# Volume per atom and net spin moment per atom of crystals that contain silver

For 11 crystals that contain silver, the volume per atom and net spin moment per atom were calculated with PBE+U using VASP. The results are given in the table.

| crystal | structure | volume per atom (Å³) | net moment per atom (μB) |
|---|---|---|---|
| Na11Mn2Ag3O9 | P3 | 15.00 | 0.40 |
| VZnAgO4 | P4_122 | 11.97 | 0.00 |
| BaGdAgTe3 | Cmcm | 33.34 | 1.17 |
| Eu2Ag2Ge3 | Cmcm | 23.22 | 2.02 |
| CsMnAgO3 | Cmcm | 16.24 | 0.50 |
| Mn2Ag3PdO6 | C2/m | 13.41 | 0.00 |
| Fe2Ag2Si2O7 | Ama2 | 13.69 | 0.00 |
| CoAgSi2O6 | C2/c | 11.73 | 0.20 |
| Na2NiAgF6 | P2_1/c | 13.24 | 0.10 |
| CdCoAgF6 | P-31c | 14.25 | 0.44 |
| V3Co2AgO8 | P-1 | 11.57 | 0.14 |

The 7 crystals that contain oxygen have a mean net spin moment per atom of 0.18 μB, compared with 0.93 μB for the others. Crystals with a larger volume per atom tend to have a larger net spin moment per atom, although not without exception. Although the volume per atom of Fe2Ag2Si2O7 (13.69 Å³) is larger than that of CoAgSi2O6 (11.73 Å³), the net spin moment per atom of Fe2Ag2Si2O7 (0.00 μB) is smaller than that of CoAgSi2O6 (0.20 μB).